### Poisson's ratio and elastic constant C33 of crystals of space group I4/mmm that contain tungsten

The following table brings together 11 crystals of space group I4/mmm that contain tungsten, with Poisson's ratio and elastic constant C33 for each, as calculated with PBEsol in the unnamed program.

```
crystal,Poisson's ratio,C33 (GPa)
W4Mo3,0.30,526.5
Nb2W3,0.32,425.3
NbW8,0.29,529.6
CuRuW2,0.35,412.1
WSi2,0.16,562.0
Ru8W,0.27,499.8
Ta2NbW5,0.31,453.8
Nb5W2,0.37,313.9
Al3W2,0.32,291.4
TiW2,0.37,343.4
V4W3,0.41,372.7
```

Al3W2 has the lowest elastic constant C33 in the table (291.4 GPa), and WSi2 the highest (562.0 GPa). As a rule, crystals with a higher Poisson's ratio here have a lower elastic constant C33, though the pattern is not without exceptions. The trend does not always hold. V4W3 has a higher Poisson's ratio than Al3W2 (0.41 against 0.32), yet its elastic constant C33 is higher: 372.7 GPa compared with 291.4 GPa.